### Crystals of space group P3m1 that contain silicon: elastic constant C11 and bulk modulus

Using UPET and PET-OMat-S, I worked out the elastic constant C11 and bulk modulus of 12 crystals of space group P3m1 that contain silicon. The results are gathered in the table.

| crystal | C11 (GPa) | bulk modulus (GPa) |
|---|---|---|
| MgSiAs2 | 63.23 | 48.8 |
| Si2Ge3Pb | 91.16 | 52.3 |
| Li2ZnSi3 | 131.45 | 66.3 |
| BaSiBH | 140.79 | 58.0 |
| Si2GeSnC2 | 185.41 | 109.1 |
| TiCoNiSi6 | 211.59 | 135.5 |
| Si3Pb2C5 | 276.04 | 141.0 |
| Ni5Pt3Si4 | 294.83 | 159.4 |
| CoNi3SiGe | 313.54 | 196.0 |
| TaSi2C3 | 380.49 | 196.9 |
| VSi5C6 | 432.06 | 205.3 |
| Si3GeC4 | 448.96 | 197.6 |

Crystals with a higher bulk modulus mostly turn out to have a higher elastic constant C11 as well. The rule does not hold for Li2ZnSi3 compared with BaSiBH. Its bulk modulus is higher (66.3 GPa versus 58.0 GPa), but its elastic constant C11 is lower (131.45 GPa versus 140.79 GPa).